Table of minimum direct gap, ionisation energy and electron affinity for films with (10-10) faces

Each row is one of 7 films with (10-10) faces. The columns give the minimum direct gap, ionisation energy and electron affinity. These are calculated values (LDA, SIESTA). The crystal structures were relaxed beforehand with another method, r2SCAN.

| crystal | crystal structure | film | minimum direct gap (eV) | ionisation energy (eV) | electron affinity (eV) |
|---|---|---|---|---|---|
| MgPb3S4(10-10) | R-3m | 3.5 Å | 0.3 | 4.4 | 4.177 |
| SiGe(10-10) | wurtzite | 6.8 Å, H-capped | 1.1 | 4.6 | 3.562 |
| GaSb(10-10) | wurtzite | 3.7 Å | 1.6 | 5.1 | 3.822 |
| InN(10-10) | wurtzite | 12.3 Å | 0.3 | 5.3 | 5.028 |
| Zn2CdHg3Se3S3(10-10) | P31m | 18.5 Å | 0.8 | 5.6 | 4.777 |
| YAuO2(10-10) | P6_3/mmc | 15.3 Å | 2.7 | 5.7 | 2.995 |
| MgZn2Cd3O6(10-10) | P31m | 15.2 Å | 0.7 | 5.8 | 5.010 |

Compare the electron affinity and minimum direct gap columns. Mostly, where the electron affinity is larger, the minimum direct gap is smaller. Take MgZn2Cd3O6(10-10) and MgPb3S4(10-10). The electron affinity of MgZn2Cd3O6(10-10) is larger (5.010 eV vs. 4.177 eV), but its minimum direct gap is larger (0.7 eV vs. 0.3 eV). This goes against the trend. The electron affinity spans from 2.995 eV for YAuO2(10-10) to 5.028 eV for InN(10-10).